Crystals of three elements compared by band gap, density, effective electron mass and mean nearest-neighbour distance

Here are 8 crystals of three elements, with their band gap, density, effective electron mass and mean nearest-neighbour distance as calculated with LDA using SIESTA.

\begin{tabular}{lrrrrr}
\hline
crystal & structure & band gap (eV) & density (g/cm³) & electron mass (mₑ) & mean nearest-neighbour distance (Å) \\
\hline
GeSn6C5 & P31m & 0.345 & 6.667 & 0.1 & 2.2159 \\
CdSiAs2 & I-42d & 0.690 & 5.153 & 0.1 & 2.4251 \\
MgPb2S3 & Pmn2\_1 & 0.801 & 6.298 & 0.2 & 2.6738 \\
MgPbSe2 & R3m & 1.083 & 5.195 & 0.5 & 2.6509 \\
Al2CS & I-42d & 1.529 & 2.717 & 0.3 & 2.0501 \\
Zn2CdS3 & P3m1 & 1.613 & 4.658 & 0.2 & 2.3206 \\
KLiTe & P4/nmm & 2.634 & 3.483 & 0.2 & 3.0070 \\
HfTiO4 & Pmn2\_1 & 3.424 & 4.443 & 0.9 & 1.8674 \\
\hline
\end{tabular}

Looking at band gap alone, HfTiO4 leads with 3.424 eV, and GeSn6C5 trails with 0.345 eV. By and large, the larger the band gap, the lower the density. The tendency has exceptions, among them HfTiO4 and Al2CS. Although the band gap of HfTiO4 is larger, at 3.424 eV against 1.529 eV, its density is higher: 4.443 g/cm³ against 2.717 g/cm³.